# Table of volume per atom and density for crystals of two elements

The table lists volume per atom and density for 15 crystals of two elements, calculated with PBE in VASP 6.6.1. The mean atomic mass needs no calculation, since the formula already fixes it.

```
crystal,volume per atom (Å³),density (g/cm³),mean atomic mass (u)
RbW2 (P-3m1),25.2,9.9,151
CrB2 (P6/mmm),7.5,5.4,25
B3As4 (Im-3m),14.1,5.6,47
Sb8H (Pm-3m),26.7,6.7,108
Li5Be (P-62m),16.1,0.8,7
BeS (P4_2/mbc),26.2,1.3,21
HgSi4 (Im-3m),22.1,4.7,63
Sr3Rh (I4/mmm),33.6,4.5,91
Sr6Ir (Fm-3m),42.1,4.0,103
CuAs3 (Cu3Au type),17.8,6.7,72
BeH2 (P6mm),5.2,1.2,4
MoSi4 (C2/m),16.4,4.2,42
SrO (P6/mmm),24.3,3.5,52
NiO (zinc blende),11.3,5.5,37
Pt2C3 (R-3c),11.6,12.2,85
```

Of all entries, Sr6Ir has the largest volume per atom (42.1 Å³) and BeH2 the smallest volume per atom (5.2 Å³). The volume per atom and the mean atomic mass tend to rise together: a larger volume per atom usually comes with a higher mean atomic mass.

Compare BeS with Pt2C3. With 26.2 Å³, BeS has a larger volume per atom than Pt2C3 (11.6 Å³), and still its mean atomic mass of 21 u is lower than that of Pt2C3, which is 85 u. A mean volume per atom of 33.3 Å³ holds for the 3 crystals that contain strontium, compared with 16.7 Å³ for the others.